## Volume per atom, density and formation energy across crystals that contain aluminium

Here are calculated volume per atom, density and formation energy for 10 crystals that contain aluminium. The calculations were done with MACE-MPA-0 in MACE. The mean atomic mass is not a calculated result. It follows from the formula.

```
crystal,structure,volume per atom (Å³),mean atomic mass (u),density (g/cm³),formation energy (eV/atom)
AlGaAsP,Pm,22.1,50.7,3.8,-0.47
TiAlN2,P-4m2,11.3,25.7,3.8,-1.30
Al4BiSbAs2,R3m,27.0,73.6,4.5,-0.21
TiAl2Ni2W,Imm2,13.3,67.2,8.4,-0.40
Al4AsN3,Cm,13.3,28.1,3.5,-0.91
Al7Co4CuRh2,Amm2,12.4,49.6,6.6,-0.68
AlP,wurtzite,20.8,29.0,2.3,-0.63
ScAl2BN4,P3m1,10.4,20.7,3.3,-1.09
Li2Al2SiGe3O12,P1,10.8,25.3,3.9,-2.41
ScAlIn2N4,P4mm,11.7,44.7,6.3,-0.56
```

As a rule, the larger the volume per atom, the higher the mean atomic mass, although the trend is not strict. One exception is Al4AsN3: its volume per atom is larger than that of ScAlIn2N4 (13.3 Å³ against 11.7 Å³), yet its mean atomic mass is lower (28.1 u against 44.7 u). AlP and Al7Co4CuRh2 likewise do not fit. Of the two, AlP has the larger volume per atom, 20.8 Å³ as opposed to 12.4 Å³, yet I get a mean atomic mass of 29.0 u for AlP, which is lower than the 49.6 u of Al7Co4CuRh2. The largest volume per atom in the table belongs to Al4BiSbAs2 (27.0 Å³), the smallest to ScAl2BN4 (10.4 Å³). The 3 crystals that contain arsenic have a mean volume per atom of 20.8 Å³. The others average 13.0 Å³.